Crystals that contain carbon compared by mean nearest-neighbour distance, minimum optical phonon frequency and formation energy

Here we have 11 crystals that contain carbon. For each one, the mean nearest-neighbour distance, minimum optical phonon frequency and formation energy were calculated with PET-OMat-S in UPET.

| crystal | structure | mean nearest-neighbour distance (Å) | min. optical phonon at Γ (cm⁻¹) | formation energy (eV/atom) |
|---|---|---|---|---|
| Si3Sn2C3 | Pm | 1.9429 | 29 | 0.686 |
| NbSi2SnC2 | P3m1 | 2.0272 | 49 | 0.373 |
| Li2As2C | I4/mmm | 2.1465 | 51 | 0.166 |
| Si5Ge2C3 | R3m | 2.0880 | -30 | 0.148 |
| Mg3InC | Pm-3m | 2.4360 | 131 | 0.117 |
| K4PdPtC4 | P-3m1 | 2.1271 | 40 | -0.103 |
| K2PtC2 | P-3m1 | 2.1276 | 46 | -0.155 |
| Nb3WMo2C3 | P3m1 | 2.1556 | 56 | -0.315 |
| Ti3V5C4 | P3m1 | 2.1798 | 21 | -0.445 |
| Hf3C2N | I4/mmm | 2.2943 | 132 | -1.333 |
| Hf2Ti3CN4 | C2/m | 2.1637 | 143 | -1.625 |

In the table, Si3Sn2C3 has the highest formation energy. That value is 0.686 eV/atom. At the other end sits Hf2Ti3CN4, with -1.625 eV/atom. Now compare the formation energy with the mean nearest-neighbour distance. Crystals whose formation energy is higher mostly have a smaller mean nearest-neighbour distance. This is a tendency, not a strict rule. Compare Mg3InC with Nb3WMo2C3. The formation energy is 0.117 eV/atom for Mg3InC and -0.315 eV/atom for Nb3WMo2C3. The mean nearest-neighbour distance is 2.4360 Å for Mg3InC and 2.1556 Å for Nb3WMo2C3. So here the trend breaks, since the mean nearest-neighbour distance of Mg3InC is larger. Now split the table. 3 crystals contain silicon. Their mean formation energy is 0.402 eV/atom. The others average -0.462 eV/atom. If you see a negative phonon frequency below, read it as imaginary. Imaginary frequencies mean the structure is not stable. It would not stay in this form.